Calculations with HSE06+D3(BJ)-ATM in the unnamed plane-wave code gave the electron affinity, ionisation energy and minimum direct gap of 7 films that contain indium, which are listed in the table. The structures used here had first been relaxed with PBE.

```
crystal           crystal structure    film  electron affinity (eV)  ionisation energy (eV)  minimum direct gap (eV)
Sc3InN4(110)                 P4/mmm   6.8 Å                   2.412                     4.4                      2.0
Al3In2Sb5(11-20)                R3m   9.0 Å                   3.781                     5.1                      1.7
GaInSb2(11-20)                  R3m  11.4 Å                   3.873                     4.9                      1.0
GaIn3As4(11-20)                 R3m   8.6 Å                   3.887                     5.3                      1.4
GaIn4As5(100)                  Imm2   8.6 Å                   3.902                     5.3                      1.4
InGaZnO4(11-20)                 R3m   8.4 Å                   4.217                     7.1                      3.0
InCuSe2(110)                  I-42d   8.3 Å                   4.222                     5.7                      1.4
```

InCuSe2(110) came out with the largest electron affinity (4.222 eV), while Sc3InN4(110) had the smallest (2.412 eV). In most pairs of crystals, the one with the higher ionisation energy also had the larger electron affinity. Al3In2Sb5(11-20) and GaInSb2(11-20) did not fit this. The ionisation energy of Al3In2Sb5(11-20) was higher (5.1 eV against 4.9 eV), but its electron affinity, 3.781 eV, was smaller than the 3.873 eV of GaInSb2(11-20).